## Calculated electron affinity, ionisation energy and band gap for films with (11-20) faces

Below are 9 films with (11-20) faces with their electron affinity, ionisation energy and band gap. All values were calculated in GPAW 26.7.0 at the HSE06@PBE level. The crystal structures used here come from relaxations done with PBE.

| crystal | crystal structure | film | electron affinity (eV) | ionisation energy (eV) | band gap (eV) |
|---|---|---|---|---|---|
| B2PN(11-20) | P3m1 | 4.3 Å | 4.872 | 5.9 | 1.034 |
| K4ZnP2(11-20) | R-3m | 14.1 Å | 2.157 | 3.2 | 1.054 |
| Cs2PdC2(11-20) | P-3m1 | 8.6 Å | 1.476 | 3.3 | 1.867 |
| LiGaAsI(11-20) | R3m | 8.3 Å | 3.526 | 5.6 | 2.036 |
| Li2NbBiO6(11-20) | R-3 | 5.3 Å | 5.434 | 8.0 | 2.564 |
| Ga2AsP(11-20) | P3m1 | 4.0 Å | 3.485 | 6.1 | 2.592 |
| Zn2TeSe(11-20) | P3m1 | 6.3 Å | 3.352 | 6.2 | 2.842 |
| ZnO(11-20) | wurtzite | 9.9 Å | 4.747 | 7.6 | 2.848 |
| Li2WGeO6(11-20) | R-3 | 7.6 Å | 4.910 | 8.6 | 3.733 |

Of all entries, Li2WGeO6(11-20) shows the largest band gap (3.733 eV) and B2PN(11-20) the smallest (1.034 eV). In crystals whose ionisation energy is higher, the band gap is mostly larger.

Against the trend, B2PN(11-20) has a band gap of 1.034 eV, smaller than the 1.867 eV of Cs2PdC2(11-20), even though its ionisation energy of 5.9 eV is higher than the 3.3 eV of Cs2PdC2(11-20). Li2NbBiO6(11-20) and Zn2TeSe(11-20) also go against the trend. Li2NbBiO6(11-20) has the higher ionisation energy (8.0 eV against 6.2 eV), yet its band gap is smaller (2.564 eV against 2.842 eV). Taking only the 3 crystals that contain oxygen gives a mean band gap of 3.048 eV. All other entries give 1.904 eV.